Overview of mean nearest-neighbour distance, maximum zone-centre phonon frequency without LO shift and elastic constant C11 in crystals of space group P-6m2

For 10 crystals of space group P-6m2, the table gives the mean nearest-neighbour distance, maximum zone-centre phonon frequency without LO shift and elastic constant C11 calculated with MACE-MPA-0 in MACE. Unlike the other columns, the mean atomic mass comes directly from the formula.

```
crystal    mean nearest-neighbour distance (Å)  mean atomic mass (u)  max. phonon at Γ, no LO shift (cm⁻¹)  C11 (GPa)
InSb2P3                                   2.67                  75.2                                   222      54.28
Al2GaInO6                                 1.99                  33.5                                   829     245.64
TiMnFe4                                   2.45                  54.4                                   281     237.79
Fe3Mo3Sn2                                 2.56                  86.6                                   218     186.52
Zn4As2Se                                  2.41                  70.0                                   304      78.53
TiNbAlC                                   2.32                  44.9                                   573     281.68
ZrWC2                                     2.20                  74.8                                   562     496.68
TaMnFe4                                   2.47                  76.5                                   294     266.44
Pt8SiGe3                                  2.54                 150.6                                   289     211.54
LiZn7                                     2.73                  58.1                                   328      75.53
```

The highest elastic constant C11 in the table belongs to ZrWC2 (496.68 GPa), the lowest to InSb2P3 (54.28 GPa). Crystals with a larger mean nearest-neighbour distance mostly have a lower elastic constant C11. Not every pair follows this. For TiNbAlC, the mean nearest-neighbour distance is larger than for Al2GaInO6 (2.32 Å against 1.99 Å), but the elastic constant C11 is higher (281.68 GPa against 245.64 GPa).